# Computed formation energy, Young's modulus and elastic constant C44 for crystals that contain nitrogen

Below are 8 crystals that contain nitrogen. For each one the table gives the formation energy, Young's modulus and elastic constant C44, as calculated with PBEsol in the unnamed code.

| crystal | structure | formation energy (eV/atom) | Young's modulus (GPa) | C44 (GPa) |
|---|---|---|---|---|
| Sc2AlN3 | P4/mmm | -1.711 | 406.7 | 187.23 |
| ZrHfTi2N4 | I-4m2 | -1.866 | 430.4 | 139.19 |
| ScAlInN3 | P-3m1 | -0.982 | 333.1 | 121.43 |
| Sc3GaN4 | P4/mmm | -1.549 | 366.5 | 158.63 |
| TiWN | R3m | -0.827 | 240.2 | 47.17 |
| MgHfN2 | P3m1 | -1.435 | 176.5 | 25.30 |
| TiMo3N4 | P-3m1 | -0.889 | 556.1 | 231.63 |
| TaMo2N3 | P-62m | -0.780 | 495.2 | 137.86 |

The highest Young's modulus in the table belongs to TiMo3N4 (556.1 GPa). The lowest Young's modulus belongs to MgHfN2 (176.5 GPa). A higher elastic constant C44 mostly comes with a higher Young's modulus in this table, though not in every case. Counterexample: Sc2AlN3, elastic constant C44 187.23 GPa, Young's modulus 406.7 GPa, against TaMo2N3, elastic constant C44 137.86 GPa, Young's modulus 495.2 GPa. The elastic constant C44 is higher for Sc2AlN3, the Young's modulus lower.